For 7 crystals that contain selenium the table gives minimum direct gaps. The numbers were calculated with LDA, run in PySCF. The atoms sit where a prior PBE+D3(BJ) relaxation put them. Unlike the other columns, the mean atomic mass is fixed by the formula rather than calculated.

| crystal | mean atomic mass (u) | minimum direct gap (eV) |
|---|---|---|
| WTeSe (P3m1) | 130.1 | 0.67 |
| ZrPtSe2S2 (Pm) | 84.7 | 0.59 |
| AuAsP2Se7 (C2) | 80.6 | 0.62 |
| GeSn3Se3S5 (Pm) | 68.8 | 0.48 |
| Sn4SeS7 (Pm) | 64.9 | 0.74 |
| AlAsSe2S2 (P-4) | 54.0 | 1.06 |
| Al2SeS (P3m1) | 41.2 | 2.25 |

A larger minimum direct gap usually comes with a lower mean atomic mass here, with some exceptions. WTeSe breaks this: its minimum direct gap is larger than that of GeSn3Se3S5, 0.67 eV against 0.48 eV, yet its mean atomic mass is higher, 130.1 u against 68.8 u. The minimum direct gap spans from GeSn3Se3S5, at 0.48 eV, to Al2SeS, at 2.25 eV.